## Calculated band gap and effective hole mass of crystals that contain scandium

For 7 crystals that contain scandium, we calculated the band gap and effective hole mass with PBE, using SIESTA, and gathered the results in the table. Before these calculations, the structures had been relaxed with PBEsol.

```
crystal	band gap (eV)	hole mass (mₑ)
Sc3Al5N8 (Cm)	3.321	2.65
LaSc2BiO6 (P-3m1)	1.464	1.58
LaYSc2O6 (R32)	3.978	0.81
Sc6Al3InN10 (Pm)	0.724	0.69
LiScSe2 (P-6m2)	0.664	0.59
Sc9Al2InN12 (C2/m)	0.458	0.58
Y2ScAlGaN5 (Cm)	0.989	0.49
```

No crystal in the table exceeds the effective hole mass of Sc3Al5N8, at 2.65 mₑ, and none falls below that of Y2ScAlGaN5, at 0.49 mₑ. Here effective hole mass and band gap go hand in hand. Where the effective hole mass is larger, the band gap is usually larger too. Compare LiScSe2 with Y2ScAlGaN5. LiScSe2 has a larger effective hole mass, 0.59 mₑ against 0.49 mₑ, and still its band gap, at 0.664 eV, is smaller than that of Y2ScAlGaN5, at 0.989 eV.

These calculations say nothing about whether each crystal can be made in practice. Some of them exist only on paper.